# Calculated formation energy and volume per atom for crystals that contain iridium

The numbers in this table are calculated, not measured: formation energy and volume per atom for 7 crystals that contain iridium, from rVV10 runs in the unnamed code. Mean atomic mass comes straight from the formula, not from the calculations.

| crystal | mean atomic mass (u) | formation energy (eV/atom) | volume per atom (Å³) |
|---|---|---|---|
| IrOsSe4 (P2/m) | 116.39 | −0.055 | 21.2 |
| IrRuSe4 (P2/m) | 101.53 | −0.166 | 20.9 |
| IrMoSe4 (P2/m) | 100.68 | −0.193 | 21.7 |
| TiIrSe4 (P2/m) | 92.66 | −0.620 | 21.8 |
| HfTiIr2Si4 (Pm) | 90.39 | −0.387 | 15.2 |
| IrOsS4 (P2/m) | 85.11 | −0.281 | 18.3 |
| Co3IrSi4 (R3) | 60.17 | −0.459 | 11.8 |

IrOsSe4 comes out with the highest formation energy, −0.055 eV/atom. The lowest formation energy belongs to TiIrSe4, at −0.620 eV/atom. Roughly speaking, formation energy follows mean atomic mass: a higher mean atomic mass mostly goes with a higher formation energy. Compare TiIrSe4 with IrOsS4: mean atomic mass is 92.66 u and 85.11 u, formation energy is −0.620 eV/atom and −0.281 eV/atom. So TiIrSe4 has the higher mean atomic mass but the lower formation energy.